This table summarizes minimum direct gap, ionisation energy and electron affinity of 9 films that contain caesium, as computed at the PBE0@PBE level with GPAW. Crystal structures were relaxed beforehand with r2SCAN.

```
crystal         crystal structure    film  minimum direct gap (eV)  ionisation energy (eV)  electron affinity (eV)
CsClO4(001)                 F-43m   4.0 Å                     7.86                    8.57                   0.726
Cs2PtF6(110)                Fm-3m   9.5 Å                     5.39                    8.51                   3.131
Cs3AlF6(110)                Fm-3m   6.5 Å                     7.51                    8.36                   0.862
Cs2SnBr6(111)               Fm-3m  12.5 Å                     3.47                    7.52                   4.053
CsBaI3(010)                  Pnma   5.2 Å                     5.75                    7.48                   1.732
CsCaBr3(10-10)           P6_3/mmc   6.7 Å                     6.63                    7.36                   0.731
CsCdBr3(10-10)           P6_3/mmc  19.8 Å                     4.88                    6.96                   2.085
Cs2TeI6(111)                Fm-3m   6.7 Å                     3.17                    6.56                   3.576
Cs2O(11-20)                  R-3m  10.3 Å                     2.83                    3.69                   0.940
```

Where the minimum direct gap is larger, the electron affinity is usually smaller. An exception is Cs2PtF6(110), whose minimum direct gap of 5.39 eV exceeds that of Cs2O(11-20) (2.83 eV), yet whose electron affinity (3.131 eV) is larger than that of Cs2O(11-20) (0.940 eV). The largest electron affinity in the table belongs to Cs2SnBr6(111) (4.053 eV), the smallest to CsClO4(001) (0.726 eV).